The table collects calculated formation energy and elastic constant C11 for 9 crystals of space group P-3m1 that contain fluorine. The method was SevenNet-0, and the program SevenNet 0.13.0.

```
crystal  formation energy (eV/atom)  C11 (GPa)
Ag3Br2F                     -0.6037         60
Sc3C2F                      -1.4196        228
Ca2NF                       -1.9968        140
K5LiF6                      -2.6731         28
Na5LiF6                     -2.7237         81
TiTl2F6                     -2.7536         38
SrPb2F6                     -2.8867         96
K2TiF6                      -3.2496         52
Ca2PbF6                     -3.3749        101
```

There is no obvious connection here between elastic constant C11 and formation energy. No crystal in the table exceeds Sc3C2F in elastic constant C11, which reaches 228 GPa there, and none falls below K5LiF6, at 28 GPa.